Exercise: surface energy and ionisation energy for a set of films that contain arsenic

For this exercise, the surface energy and ionisation energy of 7 films that contain arsenic were calculated with WC, using SIESTA, and collected in the table below.

\begin{tabular}{lrrrr}
\hline
crystal & crystal structure & film & surface energy (J/m²) & ionisation energy (eV) \\
\hline
In2SbAs(11-20) & R3m & 6.7 Å & 0.500 & 4.7 \\
AlInAs2(11-20) & R3m & 4.2 Å & 0.561 & 5.3 \\
GaAs(110) & zinc blende & 16.1 Å & 0.714 & 4.8 \\
GaInAsP(11-20) & R3m & 8.1 Å & 0.570 & 5.0 \\
BaAgAs(11-20) & P6\_3/mmc & 11.4 Å & 0.947 & 3.2 \\
Al3As2P(010) & Imm2 & 11.9 Å & 0.853 & 5.3 \\
In3As2N(100) & Imm2 & 8.0 Å & 0.579 & 5.1 \\
\hline
\end{tabular}

We found no clear connection between surface energy and ionisation energy among these crystals.